# Crystals that contain palladium: shear modulus, maximum zone-centre phonon frequency without LO shift and transverse speed of sound

The table below lists the shear modulus, maximum zone-centre phonon frequency without LO shift and transverse speed of sound of 18 crystals that contain palladium, all calculated with PET-OMat-S in UPET.

| crystal | structure | shear modulus (GPa) | max. phonon at Γ, no LO shift (cm⁻¹) | transverse speed of sound (km/s) |
|---|---|---|---|---|
| PdW2B2 | Immm | 120 | 797.08 | 2.89 |
| PdPt2IrSi4 | Pm | 81 | 415.23 | 2.71 |
| Co2NiPd | Pmm2 | 76 | 273.39 | 2.79 |
| Mn4Co3Pd | P4/mmm | 75 | 294.70 | 3.01 |
| Fe4CoPd5 | P4/mmm | 75 | 236.09 | 2.76 |
| Fe3Co2Pd | P4/mmm | 69 | 259.99 | 2.79 |
| PdIrSi2 | Pmm2 | 66 | 385.61 | 2.52 |
| FePd | R-3m | 62 | 237.25 | 2.53 |
| Pd2PtRuSi4 | Pm | 59 | 399.28 | 2.61 |
| Ni3Pd | Pmmn | 59 | 258.61 | 2.45 |
| NiPd | Pmmn | 55 | 233.76 | 2.30 |
| Ni3PdSiGe | P3m1 | 52 | 350.56 | 2.47 |
| NiPdSi2 | Pmmn | 52 | 398.46 | 2.72 |
| InAuPd2 | P4/mmm | 48 | 170.21 | 1.94 |
| PdPt3Ge4 | Pm | 46 | 236.71 | 1.94 |
| ZrPdGe2 | Pmc2_1 | 38 | 228.75 | 2.21 |
| In2Pd2Bi | P3m1 | 19 | 175.68 | 1.41 |
| AuPd3Sn4 | C2/m | 18 | 188.20 | 1.38 |

PdW2B2 has the highest shear modulus in the table at 120 GPa, and AuPd3Sn4 the lowest at 18 GPa. There is a rough trend. A higher shear modulus usually comes with a higher transverse speed of sound. Compare PdIrSi2 and NiPdSi2: PdIrSi2 has a shear modulus of 66 GPa and NiPdSi2 one of 52 GPa, so PdIrSi2 has the higher shear modulus. Its transverse speed of sound is lower, though: 2.52 km/s for PdIrSi2, 2.72 km/s for NiPdSi2. The same thing happens with PdPt2IrSi4 and Fe3Co2Pd. With 81 GPa, PdPt2IrSi4 has the higher shear modulus (against 69 GPa for Fe3Co2Pd), but its transverse speed of sound is lower: 2.71 km/s against 2.79 km/s.